# Table of lattice parameter b, band gap, lattice parameter c and effective electron mass for crystals of space group Amm2

This table covers 7 crystals of space group Amm2. For each, it gives the lattice parameter b, band gap, lattice parameter c and effective electron mass. We calculated them with TPSS in VASP.

| crystal | b (Å) | band gap (eV) | c (Å) | electron mass (mₑ) |
|---|---|---|---|---|
| BaCaHf2O6 | 5.83 | 3.804 | 5.906 | 0.68 |
| ScTaGe2O6 | 5.82 | 3.021 | 5.793 | 0.54 |
| Ba3ZrTi2O9 | 5.83 | 2.535 | 5.852 | 0.80 |
| ScTaSn2O6 | 5.84 | 2.314 | 5.890 | 0.36 |
| KLaTi2O6 | 5.55 | 1.888 | 5.546 | 0.63 |
| Ba2ScTaO6 | 5.83 | 1.287 | 5.833 | 0.53 |
| BaCaSn2O6 | 5.80 | 1.145 | 5.858 | 0.19 |

In most cases, a larger band gap comes with a larger effective electron mass. BaCaHf2O6 and Ba3ZrTi2O9 go against this trend. BaCaHf2O6 has the larger band gap of the two, 3.804 eV against 2.535 eV. Yet its effective electron mass is smaller: 0.68 mₑ against 0.80 mₑ. Of all crystals here, Ba3ZrTi2O9 has the largest effective electron mass, with 0.80 mₑ. At the other end is BaCaSn2O6, with 0.19 mₑ.

Not all of these crystals may be possible to make. The calculations do not settle this, and some exist only on paper.